# Computed band gap and formation energy across crystals that contain barium

Calculations with WC in SIESTA gave the band gap and formation energy shown here. The set covers 14 crystals that contain barium.

| crystal | band gap (eV) | formation energy (eV/atom) |
|---|---|---|
| Ba2ZrSnO6 (Fm-3m) | 3.700 | -2.9352 |
| BaGeO3 (P2_12_12_1) | 3.458 | -2.3559 |
| Ba2ZrHfO6 (P4/mmm) | 3.176 | -3.5476 |
| Ba2ZrTiO6 (Fm-3m) | 2.293 | -3.4631 |
| Ba3HfTi2O9 (P-3m1) | 2.119 | -3.5308 |
| Ba3PdO4 (I4/mmm) | 2.009 | -2.2379 |
| BaCaTi2O6 (Amm2) | 1.990 | -3.3279 |
| BaC2 (C2/c) | 1.883 | 0.1190 |
| BaC2 (I4/mmm) | 1.385 | 0.1271 |
| BaS3 (P-42_1m) | 1.295 | -1.3057 |
| BaC2 (R-3m) | 1.140 | 0.1480 |
| Ba4Se3S5 (P1) | 0.749 | -1.5752 |
| BaCa2PbS (P4/mmm) | 0.000 | -1.1498 |
| BaSi2 (CdI2 type) | 0.000 | -0.4946 |

- The formation energy spans from -3.5476 eV/atom for Ba2ZrHfO6 to 0.1480 eV/atom for BaC2 (R-3m).
- In most cases, where the band gap is larger, the formation energy is lower.
- Not all pairs follow the trend. BaC2 (C2/c) has a larger band gap than Ba4Se3S5 (1.883 eV vs. 0.749 eV). Its formation energy is higher, though: 0.1190 eV/atom vs. -1.5752 eV/atom.